Crystals that contain copper: calculated formation energy, density of states near the Fermi level and mean nearest-neighbour distance

For each of the 9 crystals that contain copper below, the formation energy, density of states near the Fermi level and mean nearest-neighbour distance were calculated with PBEsol, using VASP.

\begin{tabular}{lrrrr}
\hline
crystal & structure & formation energy (eV/atom) & DOS within 0.2 eV of the Fermi level (states/eV per atom) & mean nearest-neighbour distance (Å) \\
\hline
CuAg2Sn & Heusler & 0.0844 & 0.21 & 2.81 \\
La2TiCuS6 & Fm-3m & -1.3373 & 0.29 & 2.49 \\
AlCuPt & half-Heusler & -0.2553 & 0.40 & 2.46 \\
Cd2Cu2SeS3 & Cm & -0.3190 & 0.51 & 2.32 \\
Cu3Ru2 & R-3m & 0.1375 & 0.76 & 2.53 \\
In2Ni4CuAg & Pm & -0.0359 & 0.52 & 2.56 \\
ZnCu7 & P2/m & -0.0265 & 0.32 & 2.52 \\
CuGe4Te2Se3 & I4mm & -0.0921 & 0.40 & 2.62 \\
TaAl2Cu & I4/mmm & -0.0029 & 1.13 & 2.67 \\
\hline
\end{tabular}

On the whole, the mean nearest-neighbour distance tends to be larger where the formation energy is higher. The tendency does not hold for Cu3Ru2 and CuGe4Te2Se3. Although Cu3Ru2 has a higher formation energy (0.1375 eV/atom, against −0.0921 eV/atom for CuGe4Te2Se3), its mean nearest-neighbour distance of 2.53 Å is smaller than the 2.62 Å of CuGe4Te2Se3.

Some of the crystals here exist only on paper, and calculations of this sort cannot show which of them can be made.